# Crystals of 5 elements: band gaps

We calculated band gaps for 21 crystals of 5 elements with PBEsol+D3, using GPAW 26.7.0. The table gives the results. The calculations use structures relaxed with r2SCAN. Mean atomic masses follow from the chemical formulas and are not results of the calculations.

```
crystal         structure  band gap (eV)  mean atomic mass (u)
AlGaIn2BSb5            C2            0.0                  94.6
Al2GaIn4B3Sb10         C2            0.0                  91.6
BeCdSnPbAs4           I-4            0.0                  93.4
In4CuAgAs2Te4        C222            0.0                 107.6
ZnCd2Hg3Te3S3          Cm            0.0                 114.2
AlGaIn4Bi4P2         C222            0.0                 121.2
Al2Ga3In4BSb10         C2            0.0                  97.5
Ba2SrCaLi4Bi4        C2/m            0.3                 105.5
Al3GaSbAs2P            Pm            0.4                  56.7
Al2GaCd3As3Se3         Cm            0.7                  76.9
Al3GaSb2AsP            Pm            0.8                  62.5
Cs2AgBiI4Br2       I4/mmm            0.8                 125.0
MgZnCdTeSe2        Cmc2_1            1.0                  81.3
MgZnIn2Si2N6           P1            1.8                  38.3
AlIn2Si3C3N3         P31m            2.3                  34.9
Al2InSi3C3N3         P31m            2.9                  27.6
RbZn2BO3F2            R32            3.5                  34.8
NaSrCO3F            P-6m2            3.5                  27.1
BaCSNCl            P2_1/m            4.0                  46.2
KSrCO3F             P-6m2            4.1                  29.4
RbSrCO3F            P-6m2            4.2                  36.0
```

The band gap and the mean atomic mass largely run against each other: a larger band gap usually comes with a lower mean atomic mass. The trend does not hold for Cs2AgBiI4Br2 and Al2GaIn4B3Sb10. With 0.8 eV against 0.0 eV, the band gap of Cs2AgBiI4Br2 is larger, while its mean atomic mass, 125.0 u against 91.6 u, is higher. Averaged over the 4 crystals that contain fluorine, the band gap is 3.8 eV. For the rest it is 0.9 eV. The series NaSrCO3F 3.5 eV, KSrCO3F 4.1 eV, RbSrCO3F 4.2 eV varies one element down a group, and the band gap goes up with every step.